The table lists the maximum gap near the Fermi level and change in volume per atom of 10 point defects in crystals that contain sodium. All values were calculated with r2SCAN in the unnamed code.

```json
[
  {"crystal": "KNaMg2F6", "crystal structure": "P4/mmm", "defect": "Rb-doped, cell of 40 atoms", "max. gap near the Fermi level (eV)": 7.6, "change in volume (%)": 0.834},
  {"crystal": "Na2MoO4", "crystal structure": "spinel", "defect": "W-doped, cell of 28 atoms", "max. gap near the Fermi level (eV)": 4.9, "change in volume (%)": 0.182},
  {"crystal": "K2Na3Br5", "crystal structure": "I4/mmm", "defect": "Cs-doped, cell of 50 atoms", "max. gap near the Fermi level (eV)": 4.8, "change in volume (%)": 1.986},
  {"crystal": "KNa2AsO4", "crystal structure": "I-42m", "defect": "Sn-doped, cell of 32 atoms", "max. gap near the Fermi level (eV)": 3.8, "change in volume (%)": 3.348},
  {"crystal": "Na4SeSO8", "crystal structure": "F222", "defect": "F-doped, cell of 28 atoms", "max. gap near the Fermi level (eV)": 3.1, "change in volume (%)": 2.040},
  {"crystal": "Na3InP2O8", "crystal structure": "C2/m", "defect": "Sn-doped, cell of 56 atoms", "max. gap near the Fermi level (eV)": 2.7, "change in volume (%)": 3.194},
  {"crystal": "Na2Be2O3", "crystal structure": "P2_1/c", "defect": "Hg-doped, cell of 28 atoms", "max. gap near the Fermi level (eV)": 2.6, "change in volume (%)": 3.738},
  {"crystal": "NaHO", "crystal structure": "P2_1/m", "defect": "12.5% Ba", "max. gap near the Fermi level (eV)": 2.4, "change in volume (%)": 42.677},
  {"crystal": "KNaLi6Pb2O8", "crystal structure": "P1", "defect": "Cd-doped, cell of 36 atoms", "max. gap near the Fermi level (eV)": 1.6, "change in volume (%)": 3.887},
  {"crystal": "Na2Ge3P3", "crystal structure": "C2/m", "defect": "Ba-doped, cell of 32 atoms", "max. gap near the Fermi level (eV)": 1.2, "change in volume (%)": 2.481}
]
```

No crystal in the table exceeds the change in volume per atom of NaHO with 12.5% Ba, which is 42.677 %. None falls below that of W-doped Na2MoO4, which is 0.182 %. Where the maximum gap near the Fermi level is larger, the change in volume per atom is mostly smaller. Compare Hg-doped Na2Be2O3 with Ba-doped Na2Ge3P3. Hg-doped Na2Be2O3 has the larger maximum gap near the Fermi level of the two, 2.6 eV against 1.2 eV. Its change in volume per atom is still larger, 3.738 % against 2.481 %. This pair is an exception.